This table gives Fermi velocity and lattice parameter a for 12 crystals of space group F-43m. The values are not measured. They were calculated with SCAN, using VASP.

| crystal | mean Fermi velocity (×10⁵ m/s) | a (Å) |
|---|---|---|
| KGaHg2 | 8.5 | 7.4446 |
| Li2GaAu | 11.0 | 6.1041 |
| MgCdAuSn | 10.4 | 6.8898 |
| NiCuPdSn | 7.3 | 6.1010 |
| Sc2AlAg | 1.6 | 6.7599 |
| AgAu2Sn | 9.7 | 6.6870 |
| Li2AlAg | 10.5 | 6.2016 |
| ZnFeCoSi | 3.4 | 5.7217 |
| Li2TlAu | 10.9 | 6.5000 |
| Li2AuSn | 11.1 | 6.3979 |
| Li2AgPb | 10.5 | 6.6380 |
| Li2InAg | 11.0 | 6.4877 |

The highest Fermi velocity in the table belongs to Li2AuSn (11.1 ×10⁵ m/s), and the lowest to Sc2AlAg (1.6 ×10⁵ m/s). In this table, the lattice parameter a and the Fermi velocity show no clear relation. The mean Fermi velocity is 10.8 ×10⁵ m/s for the 6 crystals that contain lithium and 6.8 ×10⁵ m/s for the crystals that do not.